**The bulk modulus, mean nearest-neighbour distance and shear modulus of crystals of space group Cm**

The following table holds the bulk modulus, mean nearest-neighbour distance and shear modulus of 9 crystals of space group Cm. Each value was obtained from a PET-OMAD-S calculation in UPET.

\begin{tabular}{lrrr}
\hline
crystal & bulk modulus (GPa) & mean nearest-neighbour distance (Å) & shear modulus (GPa) \\
\hline
Bi2Sb2Te5Se & 32.7 & 2.9892 & 16.24 \\
KLiAg6Se4 & 27.4 & 2.6776 & 9.24 \\
Mg5TeSe2S2 & 63.7 & 2.6017 & 41.37 \\
Mo3Si5Ge & 196.3 & 2.5926 & 152.49 \\
MgCd2Hg3S6 & 58.4 & 2.4970 & 15.73 \\
Zn2Cd2HgSe3S2 & 58.9 & 2.4537 & 20.47 \\
Sc4Al2InN7 & 204.9 & 2.1392 & 134.74 \\
AlGa3O6 & 170.7 & 1.8372 & 79.74 \\
Al3GaO6 & 179.1 & 1.8027 & 94.42 \\
\hline
\end{tabular}

Of all crystals in the table, Bi2Sb2Te5Se has the largest mean nearest-neighbour distance, at 2.9892 Å. The smallest mean nearest-neighbour distance belongs to Al3GaO6, at 1.8027 Å. On the whole, the crystals with the larger mean nearest-neighbour distance are those with the lower bulk modulus. One exception is Mg5TeSe2S2. Its mean nearest-neighbour distance of 2.6017 Å exceeds the 2.4970 Å of MgCd2Hg3S6, but its bulk modulus (63.7 GPa) is higher than that of MgCd2Hg3S6 (58.4 GPa). Similar mean nearest-neighbour distances need not mean similar bulk moduli. For Mg5TeSe2S2 and Mo3Si5Ge the mean nearest-neighbour distance is 2.6017 Å and 2.5926 Å, while the bulk modulus is 63.7 GPa and 196.3 GPa.